The table below lists the electron affinity, ionisation energy and minimum direct gap of 8 single layers, as calculated with revPBE in GPAW 26.7.0. Prior to these calculations, each crystal structure was relaxed with PBE+D3(BJ).

```
crystal    electron affinity (eV)  ionisation energy (eV)  minimum direct gap (eV)
WMoSe4                        3.6                     5.1                    1.518
ZrSnS4                        6.2                     6.4                    0.846
ZrHf3S8                       5.1                     6.3                    1.196
ZrSeS                         5.5                     6.4                    1.146
MoS2                          4.1                     5.9                    1.770
WSe2                          3.3                     5.0                    1.670
Hf2TiSnS8                     5.6                     6.2                    0.710
HfTiN2Cl2                     5.3                     6.3                    1.063
```

The largest minimum direct gap in the table is found for MoS2, at 1.770 eV, and the smallest minimum direct gap for Hf2TiSnS8, at 0.710 eV. Crystals with a larger minimum direct gap are generally found to have a smaller electron affinity, although the trend is not followed in every case. If ZrSnS4 is compared with Hf2TiSnS8, the tendency is seen to be reversed. The minimum direct gap of ZrSnS4 (0.846 eV) is larger than that of Hf2TiSnS8 (0.710 eV), whereas its electron affinity (6.2 eV) is larger than that of Hf2TiSnS8 (5.6 eV). The table may be divided into the 3 crystals that contain hafnium and the others. The mean minimum direct gap is 0.990 eV in the first group and 1.390 eV in the second.